# Calculated minimum direct gaps for crystals of space group Pm that contain nitrogen

For 9 crystals of space group Pm that contain nitrogen, we compute the minimum direct gaps with PBE, using Quantum ESPRESSO, and collect the results in the table below. The calculations use crystal structures that we relax beforehand with PBEsol. Unlike the other columns, the mean atomic mass is not a calculated result but follows from the formula.

```
crystal,mean atomic mass (u),minimum direct gap (eV)
La8Te3Se3N4,99.28,0.730
Hf3Si3N8,52.27,2.261
Si2GeSn3N8,42.64,1.457
InAlN2,42.45,1.848
Al2GaInN4,36.82,1.674
YAlN2,35.98,1.040
Sc2GaN3,33.61,2.770
Si2GeN4,26.40,3.719
GaAl3N4,25.84,3.552
```

At 3.719 eV, the minimum direct gap of Si2GeN4 is the largest minimum direct gap in the table. The smallest minimum direct gap belongs to La8Te3Se3N4, with 0.730 eV. Most crystals follow one pattern here: the higher the mean atomic mass, the smaller the minimum direct gap. The trend breaks for Hf3Si3N8 and YAlN2. Although the mean atomic mass of Hf3Si3N8 is higher (52.27 u, compared with 35.98 u for YAlN2), the minimum direct gap of Hf3Si3N8 is larger (2.261 eV, compared with 1.040 eV).